Listed: 13 crystals that contain zinc, with their band gap and density from LDA calculations in Quantum ESPRESSO 7.5.

| crystal | band gap (eV) | density (g/cm³) |
|---|---|---|
| MgZnF4 (Cmmm) | 4.9 | 4.268 |
| ZnS (wurtzite) | 2.2 | 4.362 |
| MgZnO2 (P-4m2) | 2.0 | 4.430 |
| ZnAl2Se4 (I-4) | 2.2 | 4.535 |
| MgZn (CsCl type) | 0.0 | 4.549 |
| Li4Zn4As3P (P-43m) | 0.8 | 4.761 |
| V2ZnCdO7 (C2) | 2.2 | 4.766 |
| Zn3CdTe2S2 (P3m1) | 0.0 | 5.443 |
| ZnCdTe2 (P3m1) | 0.7 | 5.994 |
| ZnCdO2 (R3m) | 0.0 | 6.532 |
| ZnHgSe2 (R3m) | 0.0 | 7.146 |
| LaZn5 (P6/mmm) | 0.0 | 7.741 |
| ZnAu (NiAs type) | 0.0 | 12.503 |

In most cases, the crystal with the larger band gap has the lower density. An exception: the band gap of ZnCdTe2 is larger than that of MgZn (0.7 eV against 0.0 eV), but its density is higher (5.994 g/cm³ against 4.549 g/cm³). Range of the density: from 4.268 g/cm³ for MgZnF4 to 12.503 g/cm³ for ZnAu.

It remains open from these calculations whether all of these crystals can be made. Some of them are known only on paper.